Band gap and mean nearest-neighbour distance for crystals that contain potassium

Listed here are 19 crystals that contain potassium with their band gap and mean nearest-neighbour distance. All values were calculated with PBE in VASP 6.6.1.

```
crystal,band gap (eV),mean nearest-neighbour distance (Å)
KAuC2N2 (R-3),3.0,1.596
KC8 (Fddd),0.0,1.615
KB2C6 (Amm2),0.0,1.637
KClO4 (Pnma),5.5,1.706
KNbO3 (P4mm),1.6,2.099
KZr2BiO6 (C2/m),3.0,2.112
KCrF3 (C2/m),0.2,2.161
KSn2BiO6 (Pmm2),1.0,2.167
K3Ta2NbO9 (P-3m1),1.9,2.180
K2HgO2 (I4/mmm),2.1,2.273
KLaRu2Se6 (P4/mmm),0.0,2.653
K2Na2SiGeAs4 (C2),0.7,2.755
K4SeS4 (P-43m),1.4,2.768
K5AuCS (R3m),0.0,2.781
KNa2Cl3 (Immm),4.9,2.864
K6ZnSe4 (P6_3mc),1.7,2.972
Cs3K9Zn2Se8 (Cm),1.7,3.002
K4ZnBiAs (R3m),0.5,3.053
K3W (Fm-3m),0.0,3.737
```

For mean nearest-neighbour distance, the extremes are K3W with 3.737 Å and KAuC2N2 with 1.596 Å. The mean nearest-neighbour distance and the band gap show no clear relation in this table. KAuC2N2 and KC8 have nearly the same mean nearest-neighbour distance (1.596 Å and 1.615 Å) but clearly different values of band gap (3.0 eV and 0.0 eV).